I calculated the density, volume per atom and elastic constant C12 of 11 crystals that contain nitrogen with SevenNet-l3i5. The program used was SevenNet. The results are collected in the table.

| crystal | structure | density (g/cm³) | volume per atom (Å³) | C12 (GPa) |
|---|---|---|---|---|
| Ca3AsN | Pm-3m | 3.20 | 21.677 | 23 |
| Ca3SbN | Pm-3m | 3.67 | 23.165 | 29 |
| VAl3N | Pm-3m | 3.76 | 12.893 | 82 |
| Al2GaInN4 | P3m1 | 5.01 | 12.197 | 118 |
| Co4N | Pm-3m | 8.02 | 10.347 | 172 |
| InN | rock salt | 8.19 | 13.066 | 104 |
| Cu6PdRuN2 | P4/mmm | 8.83 | 11.595 | 156 |
| HfCrN2 | P-3m1 | 10.14 | 10.585 | 69 |
| Ta2NbN3 | P-6 | 11.74 | 11.716 | 227 |
| Hf3InN4 | Pm-3m | 12.16 | 12.058 | 179 |
| Ta5WN6 | P-31m | 15.01 | 10.813 | 278 |

Among these crystals, the elastic constant C12 is highest for Ta5WN6, with 278 GPa. It is lowest for Ca3AsN, with 23 GPa. Crystals with a higher density tend to have a higher elastic constant C12 as well. This is a general trend and not a strict rule. One exception can be seen when HfCrN2 is compared with Al2GaInN4. HfCrN2 has the higher density, 10.14 g/cm³ against 5.01 g/cm³. But its elastic constant C12 is lower, 69 GPa against 118 GPa.